**Longitudinal speed of sound, effective electron mass and Poisson's ratio across a set of crystals that contain magnesium**

Each row of the table is one of 14 crystals that contain magnesium. The columns hold longitudinal speed of sound, effective electron mass and Poisson's ratio. These were obtained from calculations with PBE in VASP.

```
crystal	longitudinal speed of sound (km/s)	electron mass (mₑ)	Poisson's ratio
MgZnSn2O6 (R3)	6.06	0.23	0.320
MgZnGeO4 (Imma)	7.29	0.26	0.289
Mg2TiGeO6 (R3)	8.07	1.37	0.279
MgZnSe2 (P6_3mc)	4.34	0.13	0.327
MgCd2S3 (P6_3mc)	4.52	0.17	0.352
Mg2ZnCdS4 (I-42m)	5.21	0.21	0.335
Mg4SiGeO8 (C2/m)	8.35	0.35	0.276
MgZnCd2Se2S2 (Fmm2)	4.22	0.14	0.339
MgZn3Se4 (Cm)	4.27	0.11	0.312
Mg4ZnSe5 (I4/m)	5.09	0.30	0.235
MgZn2CdO4 (Amm2)	5.40	0.18	0.372
Mg2ZnCdO4 (P4mm)	5.96	0.24	0.321
BaMgS2 (R-3m)	4.72	0.45	0.309
MgSiO3 (R-3)	9.74	0.39	0.242
```

For Mg2TiGeO6, the effective electron mass is 1.37 mₑ. No other crystal in the table reaches this value. At the other end, MgZn3Se4 has the smallest effective electron mass, 0.11 mₑ. Crystals with a higher longitudinal speed of sound mostly have a larger effective electron mass as well.

The tendency does not hold for every pair. For MgZnSn2O6, the longitudinal speed of sound is higher than for BaMgS2 (6.06 km/s and 4.72 km/s), but the effective electron mass is smaller (0.23 mₑ and 0.45 mₑ). Averaged over the 3 crystals that contain germanium, the effective electron mass is 0.66 mₑ. Averaged over the others, it is 0.23 mₑ.